Computed mean nearest-neighbour distance, c-axis Drude plasma energy and maximum atomic spin moment for crystals of two elements

Using PBE in VASP, we calculated the mean nearest-neighbour distance, c-axis Drude plasma energy and maximum atomic spin moment of 11 crystals of two elements, and the results are collected in the table below. The mean atomic mass needs no calculation of this kind, as it follows from the formula alone.

```
crystal  structure  mean nearest-neighbour distance (Å)  c-axis Drude plasma energy (eV)  max. spin moment of an atom (μB)  mean atomic mass (u)
Fe3Pd        P-6m2                                 2.61                             4.76                             2.730                    68
FeNi      I4_1/amd                                 2.51                             6.05                             2.657                    57
FeMo        P4/nmm                                 2.58                             5.37                             2.172                    76
CoIr         P-3m1                                 2.55                             5.33                             1.780                   126
CoAg         P-3m1                                 2.56                             5.71                             1.738                    83
Co3B         P-3m1                                 2.13                             5.36                             1.674                    47
CoIr     NiAs type                                 2.60                             5.79                             1.530                   126
TiAl5        P-62m                                 2.84                             5.53                             1.092                    30
CoIr        P4/mmm                                 2.60                             7.21                             0.942                   126
Ni3Pd        P-6m2                                 2.50                             5.66                             0.733                    71
NiPt      I4_1/amd                                 2.65                             4.66                             0.705                   127
```

As far as this table goes, the c-axis Drude plasma energy and the mean nearest-neighbour distance seem to be unrelated. No crystal in the table has a c-axis Drude plasma energy above that of CoIr (P4/mmm), which comes to 7.21 eV, and none falls below that of NiPt, at 4.66 eV. The 3 crystals that contain iridium have a mean c-axis Drude plasma energy of 6.11 eV, against 5.39 eV for the rest.